# Bulk modulus and formation energy for a set of crystals that contain indium

Using r2SCAN+D4 in the unnamed code, we obtain the bulk modulus and formation energy of 15 crystals that contain indium. The table below lists the results.

| crystal | structure | bulk modulus (GPa) | formation energy (eV/atom) |
|---|---|---|---|
| Al2GaInO6 | R3 | 226.5 | -2.627 |
| Zn2AlGa2InO8 | C2/m | 188.4 | -2.180 |
| GaInCu2O4 | P-6m2 | 155.8 | -1.390 |
| InCuO2 | P6_3/mmc | 143.3 | -1.351 |
| Al2GaInS6 | R3 | 99.5 | -1.020 |
| CuInS2 | P6_3/mmc | 69.1 | -0.575 |
| In3AsP2 | I-4m2 | 66.5 | -0.367 |
| Na2In3AgS6 | C2/m | 62.5 | -0.986 |
| InCuSe2 | P6_3/mmc | 55.8 | -0.367 |
| GaIn2Sb2P | P3m1 | 54.4 | -0.221 |
| GaIn2Sb2As | P3m1 | 51.9 | -0.244 |
| In3Sb2As | I-4m2 | 48.7 | -0.254 |
| Ga3InSe2S2 | P3m1 | 31.0 | -0.721 |
| In2SeS | P-3m1 | 27.3 | -0.708 |
| In2SeS | P-6m2 | 27.1 | -0.708 |

On the whole, the bulk modulus falls as the formation energy rises, with some exceptions. An exception is GaIn2Sb2P: its formation energy of -0.221 eV/atom is higher than that of In2SeS (P-6m2) (-0.708 eV/atom), while its bulk modulus of 54.4 GPa is higher than that of In2SeS (P-6m2) (27.1 GPa). Averaged over the 4 crystals that contain oxygen, the bulk modulus is 178.5 GPa, compared with 54.0 GPa for the rest.